Calculated mean nearest-neighbour distance and density of states near the Fermi level for films with (11-20) faces that contain phosphorus

For 11 films with (11-20) faces that contain phosphorus, the mean nearest-neighbour distance and density of states near the Fermi level were calculated with PBEsol, using the unnamed plane-wave code, and the results are collected in the following table.

<table>
<tr><th>crystal</th><th>crystal structure</th><th>film</th><th>mean nearest-neighbour distance (Å)</th><th>DOS within 0.2 eV of the Fermi level (states/eV per atom)</th></tr>
<tr><td>VP(11-20)</td><td>NiAs type</td><td>12.4 Å</td><td>2.32</td><td>0.8</td></tr>
<tr><td>Ta7P2C5(11-20)</td><td>–</td><td>11 Å, P at the surface</td><td>2.25</td><td>0.7</td></tr>
<tr><td>Ta10Ga2B3P5(11-20)</td><td>–</td><td>8 Å, Ga at the surface</td><td>2.31</td><td>0.6</td></tr>
<tr><td>Ta10Al2B3P5(11-20)</td><td>–</td><td>8 Å, Al at the surface</td><td>2.32</td><td>0.6</td></tr>
<tr><td>Ni2AsP(11-20)</td><td>P-6m2</td><td>8.7 Å</td><td>2.25</td><td>0.6</td></tr>
<tr><td>Hf2AsP(11-20)</td><td>P6_3/mmc</td><td>7.4 Å</td><td>2.52</td><td>0.5</td></tr>
<tr><td>Ge2As3P5(11-20)</td><td>–</td><td>9 Å, Ge at the surface</td><td>2.39</td><td>0.5</td></tr>
<tr><td>Ta6SiAs2P3(11-20)</td><td>–</td><td>10 Å, Si at the surface</td><td>2.49</td><td>0.5</td></tr>
<tr><td>HfP(11-20)</td><td>P6_3/mmc</td><td>3.6 Å</td><td>2.50</td><td>0.4</td></tr>
<tr><td>GaInP2(11-20)</td><td>R-3m</td><td>3.7 Å</td><td>2.38</td><td>0.3</td></tr>
<tr><td>ScP(11-20)</td><td>P6_3/mmc</td><td>7.4 Å</td><td>2.54</td><td>0.1</td></tr>
</table>

The highest density of states near the Fermi level is found for VP(11-20) and the lowest for ScP(11-20). As the mean nearest-neighbour distance increases, the density of states near the Fermi level mostly decreases. VP(11-20) and Ni2AsP(11-20) form an exception: with mean nearest-neighbour distance values of 2.32 Å and 2.25 Å, the density of states near the Fermi level of VP(11-20) (0.8 states/eV per atom) is higher than that of Ni2AsP(11-20) (0.6 states/eV per atom).